## Table of outward shift of the neighbours and maximum shift of a host atom, silver vacancies

For 7 silver vacancies I calculated outward shift of the neighbours and maximum shift of a host atom with MACE-MPA-0. The runs were done in MACE 0.3.16, and the results are in the table.

```
crystal     crystal structure                                                      defect  mean outward shift of neighbours (Å)  max. shift of a host atom (Å)
InAgSe2                 I-42d                                Ag vacancy, cell of 31 atoms                                 -0.16                           0.17
Ga2Ag2Te3S                 C2                                Ag vacancy, cell of 31 atoms                                 -0.16                           0.22
Co3Ag3Sb2                P4mm  Ag vacancy (next to 6 Ag, 2 Co and 4 Sb), cell of 31 atoms                                 -0.06                           0.15
Cu3Ag              Cu3Au type                                Ag vacancy, cell of 31 atoms                                 -0.08                           0.08
NaAg2             cubic Laves                                Ag vacancy, cell of 23 atoms                                 -0.01                           0.03
Al2CoAg                P4/mmm                                Ag vacancy, cell of 31 atoms                                 -0.05                           0.08
NiAgO2                   R-3m                                Ag vacancy, cell of 27 atoms                                  0.10                           0.10
```

The largest maximum shift of a host atom in the table belongs to the Ag vacancy in Ga2Ag2Te3S (0.22 Å), the smallest to the Ag vacancy in NaAg2 (0.03 Å). In most cases, the crystal with the larger outward shift of the neighbours has the smaller maximum shift of a host atom. The Ag vacancy in NiAgO2 and the Ag vacancy in Cu3Ag do not fit the tendency. The outward shift of the neighbours of the Ag vacancy in NiAgO2 is larger (0.10 Å against -0.08 Å), while its maximum shift of a host atom is larger (0.10 Å against 0.08 Å).